### Table of minimum direct gaps for crystals that contain barium

Calculations with AK13 in VASP gave the minimum direct gaps of the 6 crystals that contain barium listed here. Before these calculations, all structures had been relaxed using r2SCAN. The mean atomic mass came from the formula alone and needed no calculation.

```
crystal        minimum direct gap (eV)  mean atomic mass (u)
BaBi (P-6m2)                     0.912                 173.2
BaSb (P-6m2)                     1.153                 129.5
BaAs (P-6m2)                     1.391                 106.1
BaP (P-6m2)                      1.838                  84.2
BaSnO3 (R-3)                     4.455                  60.8
BaTiO3 (P4mm)                    2.623                  46.6
```

The crystals with the larger minimum direct gap generally had the lower mean atomic mass. An exception was BaSnO3: its minimum direct gap of 4.455 eV was larger than the 2.623 eV of BaTiO3, yet its mean atomic mass, 60.8 u, was higher than that of BaTiO3, 46.6 u. Where a single element was replaced by the one below it in its group, the minimum direct gap decreased each time (BaP 1.838 eV, BaAs 1.391 eV, BaSb 1.153 eV, BaBi 0.912 eV).